# Crystals that contain germanium, calculated maximum zone-centre phonon frequency without LO shift, minimum optical phonon frequency and mean nearest-neighbour distance

The table lists the maximum zone-centre phonon frequency without LO shift, minimum optical phonon frequency and mean nearest-neighbour distance of 11 crystals that contain germanium, calculated with PBE in CP2K.

| crystal | max. phonon at Γ, no LO shift (cm⁻¹) | min. optical phonon at Γ (cm⁻¹) | mean nearest-neighbour distance (Å) |
|---|---|---|---|
| GeBi2Te2S2 (I-4m2) | 213.75 | −157 | 2.869 |
| ScHgGe (half-Heusler) | 179.83 | 125 | 2.835 |
| La2AlPtGe2 (Imm2) | 333.65 | 43 | 2.763 |
| Ge2TeS (Pm) | 255.25 | 54 | 2.568 |
| Co2SiGe (P4/mmm) | 279.09 | 141 | 2.481 |
| GePb3C2 (I-4m2) | 448.67 | 36 | 2.458 |
| SiGe (R3m) | 452.05 | 89 | 2.409 |
| Si3Ge (P2/m) | 489.80 | 78 | 2.375 |
| Si2Ge2PbC (Imm2) | 896.42 | 40 | 2.250 |
| Ge3C (P3m1) | 630.73 | 52 | 2.165 |
| Si3GeC2 (I-4m2) | 708.11 | 127 | 2.005 |

As a rule, the mean nearest-neighbour distance is smaller where the maximum zone-centre phonon frequency without LO shift is higher. The tendency fails for GeBi2Te2S2 compared with ScHgGe: maximum zone-centre phonon frequency without LO shift 213.75 cm⁻¹ against 179.83 cm⁻¹, yet mean nearest-neighbour distance 2.869 Å against 2.835 Å, so its mean nearest-neighbour distance is larger despite its higher maximum zone-centre phonon frequency without LO shift. A negative phonon frequency in the table represents an imaginary mode, so the structure is unstable in its present form.